### Copper-doped crystals: distance to the site's neighbours and substitution energy

Here are 12 copper-doped crystals. For each I give the distance to the site's neighbours and substitution energy as I calculated them at the PET-OMat-S level with UPET.

```
crystal     crystal structure                      defect  mean distance to neighbours (Å)  substitution energy (eV)
Mg4Pd3                    R-3  Cu-doped, cell of 28 atoms                            2.979                     1.279
ThGaIr                  P-62m  Cu-doped, cell of 27 atoms                            2.954                     1.669
PtIr                     Pmmn  Cu-doped, cell of 32 atoms                            2.751                    -0.160
LiPd2Sn               Heusler  Cu-doped, cell of 32 atoms                            2.727                     1.017
Al3Ir                P6_3/mmc  Cu-doped, cell of 48 atoms                            2.715                    -0.347
WSi2                   P6_222  Cu-doped, cell of 27 atoms                            2.619                     0.157
RuSi                CsCl type  Cu-doped, cell of 32 atoms                            2.543                     2.499
Ti2Pt2SiGe              P-4m2  Cu-doped, cell of 24 atoms                            2.520                     2.044
LaRuSi                 P4/nmm  Cu-doped, cell of 24 atoms                            2.485                     1.359
MgZnSe2                  P3m1  Cu-doped, cell of 36 atoms                            2.471                     1.288
ScTi3Fe8                  R3m  Cu-doped, cell of 36 atoms                            2.461                     0.546
CoNi2RuSi8               Cmmm  Cu-doped, cell of 24 atoms                            2.414                     1.336
```

I looked for a trend between distance to the site's neighbours and substitution energy, but the values look scattered.

The defect energies assume neutral defects and atoms exchanged with the pure elements.